## Table of ionisation energy, band gap and electron affinity for films that contain germanium

Below are 11 films that contain germanium with their ionisation energy, band gap and electron affinity, each calculated with HSE06@PBE using GPAW 26.7.0. Structure relaxation was done separately, with LDA.

```
crystal        crystal structure             film  ionisation energy (eV)  band gap (eV)  electron affinity (eV)
GeSnTe2(010)                  Cm            6.4 Å                     4.6          0.564                     4.0
Ge3N4(0001)               P6_3/m            7.7 Å                     6.8          2.028                     4.7
Cs2GeCl6(111)              Fm-3m           17.1 Å                     7.5          3.488                     4.0
Ge5Te4S(010)                  Cm            4.1 Å                     4.7          0.848                     3.8
GeO2(101)                 rutile            9.6 Å                     8.9          2.930                     5.9
SiGe(001)                   Pmma  5.5 Å, H-capped                     5.6          2.613                     3.0
GeSnS2(010)                   Cm            3.9 Å                     5.3          1.705                     3.6
Si2Ge3Sn(010)               Imm2  6.0 Å, H-capped                     4.5          1.693                     2.9
MgGeO3(11-20)                R-3            7.4 Å                     8.4          4.536                     3.9
Zn2GeS4(101)               I-42m           14.0 Å                     7.0          3.681                     3.3
SiGe3(10-10)              P6_3mc  3.4 Å, H-capped                     5.3          2.514                     2.8
```

- The band gap ranges from 0.564 eV for GeSnTe2(010) to 4.536 eV for MgGeO3(11-20).
- As a rule, a higher ionisation energy goes with a larger band gap in this table.
- Compare GeO2(101) and Zn2GeS4(101): the ionisation energy is 8.9 eV against 7.0 eV, the band gap 2.930 eV against 3.681 eV, so GeO2(101) combines a higher ionisation energy with a band gap that is smaller.
- Averaged over the 3 crystals that contain tin, the band gap is 1.321 eV. The remaining crystals average 2.830 eV.